The following table holds the maximum zone-centre phonon frequency without LO shift and shear modulus of 12 crystals that contain germanium. Each value was obtained from a PET-OMAD-S calculation in UPET.

| crystal | structure | max. phonon at Γ, no LO shift (cm⁻¹) | shear modulus (GPa) |
|---|---|---|---|
| GePb2Se3 | P-3m1 | 155 | 25 |
| GeSnPb2 | P-4m2 | 174 | 14 |
| SrAuGe3 | I4mm | 216 | 23 |
| CaRu2Ge2 | I4/mmm | 283 | 51 |
| LiAlGe | half-Heusler | 332 | 44 |
| HfVSiGe | Pmm2 | 356 | 44 |
| CuGeP2 | I-42d | 361 | 20 |
| Si5Ge6Sn | Cm | 396 | 40 |
| Si7Ge3Sn4 | R3m | 458 | 26 |
| Nb2Ge3C5 | R3m | 706 | 79 |
| SiGeSn2N4 | Pmc2_1 | 894 | 80 |
| Si3GeSn2N8 | Pm | 985 | 67 |

The maximum zone-centre phonon frequency without LO shift is highest for Si3GeSn2N8 (985 cm⁻¹). It is lowest for GePb2Se3 (155 cm⁻¹). On the whole, the crystals with the higher shear modulus are also those with the higher maximum zone-centre phonon frequency without LO shift. Compare CaRu2Ge2 with Si7Ge3Sn4. The shear modulus is 51 GPa for CaRu2Ge2 and 26 GPa for Si7Ge3Sn4. The maximum zone-centre phonon frequency without LO shift, however, is 283 cm⁻¹ for CaRu2Ge2 and 458 cm⁻¹ for Si7Ge3Sn4, so it is lower for CaRu2Ge2. A mean maximum zone-centre phonon frequency without LO shift of 618 cm⁻¹ holds for the 5 crystals that contain silicon. The rest have a mean of 318 cm⁻¹.